For this screening we calculated the electron affinity and ionisation energy of 10 films that contain nitrogen using LDA as implemented in CP2K 2026.2, and the results are collected in the table. The geometries used here come from an earlier relaxation with PBE.

| crystal | crystal structure | film | electron affinity (eV) | ionisation energy (eV) |
|---|---|---|---|---|
| ScAlN2(11-20) | P3m1 | 6.7 Å | 2.39 | 4.647 |
| YAlN2(11-20) | R3m | 6.8 Å | 2.42 | 3.804 |
| Sc2AlN3(110) | I4/mmm | 6.6 Å | 3.24 | 3.986 |
| GaAlN2(11-20) | P3m1 | 7.9 Å | 3.97 | 5.991 |
| GeSnN2(010) | Ima2 | 11.7 Å | 4.13 | 4.841 |
| ScInN2(11-20) | R-3m | 6.5 Å | 4.63 | 4.669 |
| AlGaInN3(11-20) | P3m1 | 8.2 Å | 4.75 | 5.524 |
| BN(110) | zinc blende | 6.4 Å | 4.79 | 6.864 |
| AlGaIn2N4(11-20) | P3m1 | 8.4 Å | 4.93 | 5.676 |
| CdGeN2(11-20) | R3m | 10.0 Å | 5.34 | 5.432 |

Crystals with a larger electron affinity mostly have a higher ionisation energy as well, though the trend is not strict. An exception to this trend shows up with CdGeN2(11-20) and GaAlN2(11-20). Although CdGeN2(11-20) has the larger electron affinity of the two (5.34 eV against 3.97 eV), its ionisation energy is lower, at 5.432 eV against 5.991 eV.